We ran PBE calculations in Quantum ESPRESSO on 17 sheets that contain sulfur and collected their electron affinity and ionisation energy in the table below. The atomic positions and cell shapes used here were obtained earlier with PBEsol.

```
crystal,electron affinity (eV),ionisation energy (eV)
Sn4S3O,3.3,4.85
Pb3SO6,3.2,5.92
PtSeS,4.4,5.92
HfSnS4,6.2,6.54
PtSnS4,4.8,6.06
Pt2Se3S,4.3,5.81
ZrSnS4,6.2,6.52
Sn3S2O4,4.6,7.48
TiSnS4,6.3,6.32
SnS,3.1,4.43
Ba3SO6,1.4,4.41
HgSbSe2S,5.0,5.78
Ge2SeS,3.3,4.32
PtS2,4.5,6.34
Sb4Te3S3,4.9,4.88
Pb2SO,2.9,4.18
Sb2S3,4.7,6.06
```

The electron affinity ranges from 1.4 eV for Ba3SO6 up to 6.3 eV for TiSnS4. Where the ionisation energy is higher, the electron affinity is usually larger too. For PtS2 and HgSbSe2S the rule breaks down. The ionisation energy is 6.34 eV for PtS2 and 5.78 eV for HgSbSe2S, while the electron affinity is 4.5 eV for PtS2 and 5.0 eV for HgSbSe2S, so the electron affinity of PtS2 is smaller. Another case is Sn3S2O4 against TiSnS4. With 7.48 eV, Sn3S2O4 has a higher ionisation energy than TiSnS4 with 6.32 eV, and still the electron affinity of Sn3S2O4, 4.6 eV, is smaller than that of TiSnS4, 6.3 eV.